So far, 11 zinc-doped crystals have been calculated with PET-OMat-S+D3(BJ) in UPET 0.3.1, and their change in volume per atom and substitution energy are listed in the table.

```
crystal    crystal structure                      defect  change in volume (%)  substitution energy (eV)
GaInS2                P6_3mc  Zn-doped, cell of 32 atoms                -1.768                     0.388
Ga2TeSe               P6_3mc  Zn-doped, cell of 32 atoms                -0.901                     0.538
GaInO3                   R32  Zn-doped, cell of 40 atoms                -0.844                     1.466
Al3InO6                   R3  Zn-doped, cell of 40 atoms                -0.706                     1.115
Ga3InSe4                P3m1  Zn-doped, cell of 32 atoms                -0.587                     0.543
Ga5InAs6                P3m1  Zn-doped, cell of 48 atoms                -0.317                     0.398
GaAgO2                Pna2_1  Zn-doped, cell of 32 atoms                -0.165                     2.252
Al2CdTe4                 I-4  Zn-doped, cell of 35 atoms                -0.147                     0.595
MgGa2GeN4                I-4  Zn-doped, cell of 40 atoms                 0.505                     1.907
RbLi2H3                P-3m1  Zn-doped, cell of 24 atoms                 2.139                     1.890
LiAlO2              P4_12_12  Zn-doped, cell of 32 atoms                 2.512                     3.789
```

At 3.789 eV, the substitution energy of Zn-doped LiAlO2 is the highest in the set, while Zn-doped GaInS2 comes lowest with 0.388 eV. Crystals with a larger change in volume per atom mostly have a higher substitution energy as well, though not in every case. For Zn-doped Ga5InAs6 and Zn-doped GaInO3, things go the other way: Zn-doped Ga5InAs6 leads in change in volume per atom with -0.317 % against -0.844 %, but its substitution energy is lower, at 0.398 eV compared with 1.466 eV. Averaged over the 4 crystals that contain oxygen, the substitution energy is 2.155 eV, compared with 0.894 eV for all others.

Defect energies are given for neutral defects, with atoms exchanged with the pure elements.